Table of density and volume per atom, crystals that contain ruthenium

We calculated density and volume per atom for 10 crystals that contain ruthenium. The runs used LDA in VASP. Results are in the table. Note on the mass column: it is taken from the formula and was not calculated.

```
crystal     structure  density (g/cm³)  mean atomic mass (u)  volume per atom (Å³)
TiVRu2        Heusler             9.38                    75                 13.32
ScZrRu2        P4/mmm             8.77                    85                 16.01
CoPdRu2Si8       P2/m             5.74                    49                 14.27
Sr2ZrRuO6        I4/m             6.16                    46                 12.50
AgRuO3          Fd-3m             7.06                    51                 12.08
Al2Ru3          P-6m2             7.93                    71                 14.96
Ru3Ge2          P-6m2             9.89                    90                 15.06
Co3Ru2Si10     I4/mmm             5.53                    44                 13.20
Ru5Si3           Pbam             9.72                    74                 12.59
RuS2           rutile             5.49                    55                 16.64
```

The density ranges from 5.49 g/cm³ for RuS2 to 9.89 g/cm³ for Ru3Ge2. Sorting by density roughly sorts by mean atomic mass too. A higher density mostly means a higher mean atomic mass. Sr2ZrRuO6 and RuS2 do not fit. With 6.16 g/cm³ against 5.49 g/cm³, Sr2ZrRuO6 has the higher density. Its mean atomic mass, 46 u, is nonetheless lower than that of RuS2, 55 u. The volume per atom of RuS2 is 16.64 Å³. For Sr2ZrRuO6 it is 12.50 Å³. This is why RuS2 is less dense, even with heavier atoms. Density equals mean atomic mass divided by volume per atom. As a rule, LDA slightly underestimates volumes, so it slightly overestimates densities.